The following table gives calculated values for 6 crystals of space group Amm2 that contain phosphorus: the band gap and lattice parameter b, obtained with revTPSS in VASP 6.6.1. The mean atomic mass in the table is fixed by the formula of each crystal, so no calculation is needed for it.

| crystal | mean atomic mass (u) | band gap (eV) | b (Å) |
|---|---|---|---|
| Al4AsP3 | 34.47 | 1.331 | 7.82 |
| B4AsP3 | 26.39 | 1.012 | 6.50 |
| In4AsP3 | 78.39 | 0.384 | 8.44 |
| Al2In2AsP3 | 56.43 | 1.370 | 8.10 |
| B4BiP3 | 43.14 | 0.000 | 6.77 |
| B4SbP3 | 32.24 | 0.248 | 6.68 |

Of the crystals in the table, In4AsP3 has the largest lattice parameter b (8.44 Å) and B4AsP3 has the smallest lattice parameter b (6.50 Å). As a tendency, a larger lattice parameter b goes with a higher mean atomic mass. A few crystals may depart from it. Not every pair follows the tendency. Al4AsP3 has the larger lattice parameter b (7.82 Å, compared with 6.77 Å for B4BiP3), yet its mean atomic mass is lower (34.47 u, compared with 43.14 u). Among the crystals, 3 contain boron. Their mean lattice parameter b is 6.65 Å, while the other crystals have a mean of 8.12 Å. Along the series B4AsP3 6.50 Å, B4SbP3 6.68 Å, B4BiP3 6.77 Å, where one element moves down its group, the lattice parameter b rises at each step.